The following table gives calculated values for 17 point defects in crystals that contain selenium. The change in volume per atom, distance to the site's neighbours and maximum gap near the Fermi level were computed with r2SCAN, and all runs were performed with the unnamed plane-wave code.

\begin{tabular}{lrrrrr}
\hline
crystal & crystal structure & defect & change in volume (\%) & mean distance to neighbours (Å) & max. gap near the Fermi level (eV) \\
\hline
BeCd3Se2S2 & Cmm2 & In-doped, cell of 32 atoms & 4.26 & 2.631 & 1.43 \\
Zn2SeS & P-4m2 & Br-doped, cell of 32 atoms & 3.36 & 2.689 & 2.07 \\
Ga2SeS2 & I4\_1md & Sn-doped, cell of 30 atoms & 2.07 & 2.624 & 1.07 \\
NaCrSe2 & R-3m & Te-doped, cell of 28 atoms & 1.94 & 2.713 & 1.00 \\
Cu3PSe4 & Pmn2\_1 & Ag-doped, cell of 32 atoms & 1.67 & 2.620 & 0.38 \\
MgCdSe2 & P3m1 & Sb-doped, cell of 36 atoms & 1.18 & 2.768 & 1.19 \\
KNaSe & half-Heusler & As-doped, cell of 24 atoms & 1.12 & 3.213 & 1.51 \\
Cd4Te3Se & Pm & In-doped, cell of 32 atoms & 1.10 & 2.868 & 0.62 \\
GaAgSe2 & I-42d & Sb-doped, cell of 40 atoms & 0.94 & 2.642 & 0.57 \\
CdSe & wurtzite & Ge-doped, cell of 36 atoms & 0.53 & 2.708 & 0.72 \\
Sc4Se2SO3 & C2 & As-doped, cell of 40 atoms & -0.04 & 2.657 & 0.62 \\
InAgSe2 & I-42d & Si-doped, cell of 40 atoms & -0.84 & 2.323 & 0.41 \\
GaCdSbSe & R3m & 14.3\% Ag & -0.92 & 2.670 & 0.58 \\
Cu2ZnSnSe4 & I-42m & Ti-doped, cell of 40 atoms & -1.08 & 2.433 & 0.32 \\
PbSe & rock salt & 6.25\% Na & -1.50 & 3.057 & 0.58 \\
Bi2SeO2 & I4/mmm & 25\% Ga & -2.09 & 1.901 & 0.92 \\
In5AgSe4S4 & P-42m & N-doped, cell of 28 atoms & -2.38 & 2.134 & 0.37 \\
\hline
\end{tabular}

Among all entries, the maximum gap near the Fermi level is largest for Br-doped Zn2SeS, with 2.07 eV, and smallest for Ti-doped Cu2ZnSnSe4, with 0.32 eV. A larger maximum gap near the Fermi level is, for the most part, accompanied by a larger change in volume per atom. This does not hold for Bi2SeO2 with 25% Ga and Ag-doped Cu3PSe4. The maximum gap near the Fermi level is 0.92 eV for Bi2SeO2 with 25% Ga and 0.38 eV for Ag-doped Cu3PSe4, while the change in volume per atom is -2.09 % and 1.67 %, so the change in volume per atom of Bi2SeO2 with 25% Ga is smaller. A distinction can be drawn between the 3 crystals that contain silver, with a mean maximum gap near the Fermi level of 0.45 eV, and the rest, with 0.93 eV.